We calculated distance to the site's neighbours and substitution energy for 17 bismuth-doped crystals with SevenNet-0. SevenNet was used for all runs. The results are listed below.

| crystal | crystal structure | defect | mean distance to neighbours (Å) | substitution energy (eV) |
|---|---|---|---|---|
| Nb3Sn | Pm-3n | Bi-doped, cell of 32 atoms | 3.1502 | 2.01 |
| Mg2Ge | antifluorite | Bi-doped, cell of 48 atoms | 2.9932 | 1.22 |
| Zr3TiTe8 | – | Bi-doped, sheet, cell of 36 atoms | 2.9371 | 1.07 |
| HfSe2 | – | Bi-doped, sheet, cell of 36 atoms | 2.8978 | 3.29 |
| MgCdTe2 | P-4m2 | Bi-doped, cell of 32 atoms | 2.8596 | 1.35 |
| Sn3Se4S2 | – | Bi-doped, sheet, cell of 27 atoms | 2.8580 | 0.54 |
| NiSi2 | fluorite | Bi-doped, cell of 48 atoms | 2.8308 | 4.40 |
| SrTiO3 | P4/mmm | Bi-doped, +1% biaxial strain in the (001) plane, cell of 30 atoms | 2.7787 | 5.27 |
| BeCd2Te3 | P3m1 | Bi-doped, cell of 24 atoms | 2.7676 | 1.42 |
| Mg4ZnHgSe2S4 | Cm | Bi-doped, cell of 24 atoms | 2.7577 | 2.51 |
| Ga5As3P2 | R3m | Bi-doped, cell of 40 atoms | 2.6931 | 1.14 |
| HfNi2Si2 | I4/mmm | Bi-doped, cell of 25 atoms | 2.5647 | 3.10 |
| CoSi2 | fluorite | Bi-doped, cell of 24 atoms | 2.4674 | 2.41 |
| CdO | rock salt | Bi-doped, cell of 32 atoms | 2.4175 | 0.45 |
| ZnHgC2O6 | R-3 | Bi-doped, cell of 40 atoms | 2.4081 | −2.18 |
| Si2GeSnO8 | Pm | Bi-doped, cell of 48 atoms | 2.1520 | 3.40 |
| LiTaGeO5 | C2/c | Bi-doped, cell of 32 atoms | 2.1366 | 3.15 |

The distance to the site's neighbours ranges from 2.1366 Å for Bi-doped LiTaGeO5 to 3.1502 Å for Bi-doped Nb3Sn. In this table the substitution energy and the distance to the site's neighbours show no clear relation. The mean distance to the site's neighbours is 2.3786 Å for crystals that contain oxygen, of which there are 5. For the rest it is 2.8148 Å. Each defect is neutral. Its energy assumes that atoms are exchanged with the pure elements.